A computational survey of Fermi velocity and density of states near the Fermi level in crystals of space group Cmmm

This table collects LDA results for the Fermi velocity and density of states near the Fermi level of 11 crystals of space group Cmmm. I performed the calculations with FLEUR. For the crystal structures, I relied on a prior relaxation performed with PBEsol. The mean atomic mass in the table is not a result of the calculations but follows directly from each formula.

```json
[
  {"crystal": "AgW", "mean Fermi velocity (×10⁵ m/s)": 5.903, "DOS within 0.2 eV of the Fermi level (states/eV per atom)": 0.6, "mean atomic mass (u)": 146},
  {"crystal": "TaNb", "mean Fermi velocity (×10⁵ m/s)": 5.439, "DOS within 0.2 eV of the Fermi level (states/eV per atom)": 1.4, "mean atomic mass (u)": 137},
  {"crystal": "NbWMo2", "mean Fermi velocity (×10⁵ m/s)": 7.479, "DOS within 0.2 eV of the Fermi level (states/eV per atom)": 0.5, "mean atomic mass (u)": 117},
  {"crystal": "TaNbMo2", "mean Fermi velocity (×10⁵ m/s)": 6.409, "DOS within 0.2 eV of the Fermi level (states/eV per atom)": 0.7, "mean atomic mass (u)": 116},
  {"crystal": "AgRu3", "mean Fermi velocity (×10⁵ m/s)": 3.563, "DOS within 0.2 eV of the Fermi level (states/eV per atom)": 1.3, "mean atomic mass (u)": 103},
  {"crystal": "FePd3", "mean Fermi velocity (×10⁵ m/s)": 3.042, "DOS within 0.2 eV of the Fermi level (states/eV per atom)": 1.0, "mean atomic mass (u)": 94},
  {"crystal": "TiNbMo2", "mean Fermi velocity (×10⁵ m/s)": 4.100, "DOS within 0.2 eV of the Fermi level (states/eV per atom)": 1.1, "mean atomic mass (u)": 83},
  {"crystal": "CrMo", "mean Fermi velocity (×10⁵ m/s)": 5.551, "DOS within 0.2 eV of the Fermi level (states/eV per atom)": 0.8, "mean atomic mass (u)": 74},
  {"crystal": "Cu3Rh", "mean Fermi velocity (×10⁵ m/s)": 3.913, "DOS within 0.2 eV of the Fermi level (states/eV per atom)": 0.7, "mean atomic mass (u)": 73},
  {"crystal": "CoCu", "mean Fermi velocity (×10⁵ m/s)": 2.951, "DOS within 0.2 eV of the Fermi level (states/eV per atom)": 1.1, "mean atomic mass (u)": 61},
  {"crystal": "Al3Cu", "mean Fermi velocity (×10⁵ m/s)": 10.448, "DOS within 0.2 eV of the Fermi level (states/eV per atom)": 0.3, "mean atomic mass (u)": 36}
]
```

TaNb shows the highest density of states near the Fermi level in the table, 1.4 states/eV per atom, while Al3Cu shows the lowest, 0.3 states/eV per atom. As a rule, though not without exceptions, the crystals with a higher Fermi velocity are those whose density of states near the Fermi level is lower. An exception is found for TaNb and FePd3: the Fermi velocity of TaNb is higher (5.439 ×10⁵ m/s against 3.042 ×10⁵ m/s), yet its density of states near the Fermi level is higher (1.4 states/eV per atom against 1.0 states/eV per atom).